Listed below are 10 crystals that contain germanium with their effective electron mass and band gap. The values were calculated in SIESTA 5.4.2 at the PBE level. All crystals were taken in structures that had already been relaxed with PBEsol.

| crystal | structure | electron mass (mₑ) | band gap (eV) |
|---|---|---|---|
| Si5GeN8 | I-4 | 0.64 | 3.6 |
| ScInSiGeO7 | P1 | 0.44 | 3.4 |
| HfSi2GeO8 | Imm2 | 0.38 | 2.7 |
| Zr3GeO8 | Amm2 | 0.75 | 2.6 |
| ZrHf2GeO8 | Amm2 | 0.74 | 2.6 |
| Hf2GeSnO8 | Cmmm | 0.33 | 1.8 |
| Ge5SnN8 | Pm | 0.22 | 1.5 |
| ZnCdGeSnO6 | R3 | 0.19 | 1.5 |
| HfGeSn2O8 | Pmmm | 0.24 | 1.1 |
| ZnCdGePbO6 | R3 | 0.14 | 0.6 |

Crystals with a larger effective electron mass mostly had a larger band gap as well. One counterexample was Zr3GeO8, whose effective electron mass of 0.75 mₑ was larger than that of ScInSiGeO7, at 0.44 mₑ. Its band gap, 2.6 eV, was nevertheless smaller than the 3.4 eV found for ScInSiGeO7. Of the crystals in the table, Si5GeN8 had the largest band gap, at 3.6 eV, and ZnCdGePbO6 the smallest, at 0.6 eV. Of the crystals in the table, 3 contain silicon. Their band gap averaged 3.2 eV, whereas the others averaged 1.7 eV. As is usual for PBE, the calculated band gaps tend to fall below measured values.